Crystals of three elements: transverse speed of sound, elastic constant C33, volume per atom and maximum zone-centre phonon frequency without LO shift

Below are transverse speed of sound, elastic constant C33, volume per atom and maximum zone-centre phonon frequency without LO shift for 18 crystals of three elements. The values come from PET-OMat-S calculations run in UPET.

| crystal | structure | transverse speed of sound (km/s) | C33 (GPa) | volume per atom (Å³) | max. phonon at Γ, no LO shift (cm⁻¹) |
|---|---|---|---|---|---|
| ThFe2H2 | P6/mmm | 2.340 | 213 | 11.61 | 1076 |
| HfCrN2 | P-6 | 3.233 | 428 | 10.70 | 696 |
| VCrN2 | P6_3/mmc | 6.146 | 847 | 8.40 | 690 |
| Ta4CrC5 | R-3m | 3.666 | 428 | 10.76 | 648 |
| GeSn4C3 | P-4m2 | 2.608 | 116 | 19.29 | 542 |
| GaIn5N6 | P-6m2 | 2.834 | 159 | 14.75 | 528 |
| ScInN2 | P4/mmm | 4.193 | 272 | 12.33 | 499 |
| TiAl3Co | P3m1 | 3.668 | 219 | 15.88 | 393 |
| PdRuSi | P-62m | 2.394 | 219 | 14.16 | 392 |
| Co3Pt2Si10 | I4/mmm | 2.712 | 205 | 14.10 | 386 |
| MgHgS2 | P-4m2 | 1.908 | 62 | 24.91 | 332 |
| MnFe6Co | P4/mmm | 3.207 | 240 | 11.32 | 313 |
| Ni3CuAg2 | P3m1 | 2.205 | 226 | 13.36 | 272 |
| Pt2WMo5 | P-4m2 | 2.345 | 418 | 15.72 | 252 |
| GdHf2Ge2 | I4/mmm | 1.877 | 182 | 21.79 | 242 |
| InFePd6 | P4/mmm | 2.165 | 184 | 15.55 | 206 |
| CoNi2Sn6 | I4/mmm | 1.894 | 136 | 20.33 | 184 |
| InPd4Bi | P-6m2 | 1.261 | 192 | 18.07 | 172 |

Of all entries, ThFe2H2 shows the highest maximum zone-centre phonon frequency without LO shift (1076 cm⁻¹) and InPd4Bi the lowest (172 cm⁻¹). As a rule, where the maximum zone-centre phonon frequency without LO shift is higher, the transverse speed of sound is higher too. The tendency does not always hold. For ThFe2H2, the maximum zone-centre phonon frequency without LO shift is higher than for TiAl3Co (1076 cm⁻¹ against 393 cm⁻¹), and still its transverse speed of sound is lower (2.340 km/s against 3.668 km/s). HfCrN2 and VCrN2 have nearly the same maximum zone-centre phonon frequency without LO shift, 696 cm⁻¹ and 690 cm⁻¹. Their transverse speed of sound differs clearly: 3.233 km/s against 6.146 km/s. Of the crystals listed, 3 contain chromium. For them the maximum zone-centre phonon frequency without LO shift averages 678 cm⁻¹. The remaining crystals average 386 cm⁻¹.